**Computed minimum optical phonon frequency, elastic constant C11, elastic constant C44 and entropy at 298 K of crystals of space group R-3m**

All values in the table below are results of calculations with PBEsol in VASP. They give the minimum optical phonon frequency, elastic constant C11, elastic constant C44 and entropy at 298 K of 12 crystals of space group R-3m.

```
crystal	min. optical phonon at Γ (cm⁻¹)	C11 (GPa)	C44 (GPa)	entropy at 298 K (J/(K·mol of atoms))
TiCrC2	177	576	233.64	15
B	489	471	205.75	5
NaTlO2	132	170	35.32	27
KLaO2	89	167	24.80	29
Al3Ag	86	133	40.53	31
RbTlO2	71	126	29.70	31
BaSiF6	11	102	19.59	23
LiYSe2	130	100	22.08	35
NaGaSe2	89	96	24.17	38
YTlS2	51	92	31.20	39
K3Cu3P2	81	51	16.92	37
K4BeP2	55	35	4.65	38
```

The elastic constant C11 ranges from 35 GPa for K4BeP2 to 576 GPa for TiCrC2. A higher elastic constant C11 goes, as a rule, with a lower entropy at 298 K. An exception is KLaO2 compared with BaSiF6. Although KLaO2 has the higher elastic constant C11, 167 GPa against 102 GPa, its entropy at 298 K of 29 J/(K·mol of atoms) is higher than the 23 J/(K·mol of atoms) of BaSiF6.